SevenNet 0.13.0 calculations with SevenNet-0+D3(BJ) gave the Debye temperature, elastic constant C11 and elastic constant C44 of the 16 crystals of space group P-3m1 tabulated below.

```
crystal       elastic Debye temperature (K)  C11 (GPa)  C44 (GPa)
K3NaTe2O8                               244      51.87       6.81
GaInCu2O4                               318     166.20      10.85
K3NaSe2O8                               319      59.78      15.46
BaMgAg2P2O8                             361     163.05      28.56
K3NaS2O8                                377      68.57      17.62
ScGaCu2O4                               383     179.46      12.81
Rb2BaMgP2O8                             388     143.19      25.14
Ga2InBiO6                               389     206.76      79.18
ScIn3O6                                 397     236.76      53.64
BaSr2MgGe2O8                            441     155.37      46.27
LuGa2InO6                               445     249.57      87.83
YGa2InO6                                471     232.69      85.35
K2BaMgP2O8                              478     157.47      36.96
AlGaCu2O4                               484     249.94      21.58
AlGa2InO6                               510     265.59      91.51
Mg4ZnCdO6                               588     255.90      64.67
```

The Debye temperature mostly follows the elastic constant C11, being higher in crystals whose elastic constant C11 is higher. GaInCu2O4 and Rb2BaMgP2O8 run against the tendency. GaInCu2O4 has the higher elastic constant C11, 166.20 GPa against 143.19 GPa, yet the lower Debye temperature, 318 K against 388 K. The elastic constant C11 falls at every step down the group: K3NaS2O8 68.57 GPa, K3NaSe2O8 59.78 GPa, K3NaTe2O8 51.87 GPa.